**Survey of crystals that contain zirconium with respect to band gaps**

Calculations with r2SCAN in VASP 6.6.1 were carried out for 9 crystals that contain zirconium. The table gives the resulting band gaps. The atomic positions and cell parameters were fixed at the result of a preceding relaxation with PBE. The column for mean atomic mass is computed from the formula of each crystal and is independent of the method used.

| crystal | structure | band gap (eV) | mean atomic mass (u) |
|---|---|---|---|
| ZrHf3O8 | Cm | 5.179 | 62.89 |
| ZrHfGe2O8 | I-4 | 4.495 | 45.25 |
| SrZrTiPbO6 | Pm | 3.106 | 52.99 |
| ZrTiPb2O6 | Amm2 | 2.701 | 64.95 |
| Zr3GeO8 | P-4m2 | 1.356 | 39.52 |
| ZrPtSiGe | Pmn2_1 | 0.000 | 96.75 |
| Ba2Mg3ZrHfCo2 | Pm | 0.000 | 81.68 |
| ZrV3O8 | P-4m2 | 0.000 | 31.00 |
| Zr2CrB2 | P4/mbm | 0.000 | 51.21 |

Dividing the table into the 6 crystals that contain oxygen and the remainder gives mean band gaps of 2.806 eV and 0.000 eV, respectively. For the crystals listed, the mean atomic mass gives no reliable indication of the band gap.